### Chlorine-doped crystals: change in volume per atom and distance to the site's neighbours

Calculated values (PBE+D3(BJ), GPAW) of the change in volume per atom and distance to the site's neighbours are listed for 15 chlorine-doped crystals.

```
crystal,crystal structure,defect,change in volume (%),mean distance to neighbours (Å)
GaInSeS,Cm,"Cl-doped, cell of 36 atoms",-2.30,2.7612
VPBr,P6_3mc,"Cl-doped, cell of 24 atoms",-0.88,2.4325
HfSnSe4,P-3m1,"Cl-doped, cell of 24 atoms",-0.86,2.6831
WSeS,P-3m1,"Cl-doped, cell of 24 atoms",-0.42,2.4966
NbSeS,P-3m1,"Cl-doped, cell of 24 atoms",-0.08,2.5650
In2SeS,P-6m2,"Cl-doped, cell of 32 atoms",-0.06,2.7368
VWS4,P-6m2,"Cl-doped, cell of 24 atoms",0.09,2.4271
Mo2Se3S,P3m1,"Cl-doped, cell of 24 atoms",0.21,2.5051
Ga2In2TeSe3,P3m1,"Cl-doped, cell of 32 atoms",0.25,2.7181
TaSe2,P6_3mc,"Cl-doped, cell of 36 atoms",0.27,2.5453
GaS,P6_3/mmc,"Cl-doped, cell of 32 atoms",0.29,2.5856
Al4TeSeS2,P3m1,"Cl-doped, cell of 32 atoms",0.53,2.6267
Ga4TeSe2S,R3m,"Cl-doped, cell of 32 atoms",0.93,2.6781
GaIn3Te2Se2,P3m1,"Cl-doped, cell of 32 atoms",1.08,2.6735
TiSeS,P-3m1,"Cl-doped, cell of 24 atoms",1.55,2.5245
```

Sorting by change in volume per atom gives no clear order in the distance to the site's neighbours. Average distance to the site's neighbours of the 4 crystals that contain indium: 2.7224 Å. Of the others: 2.5518 Å.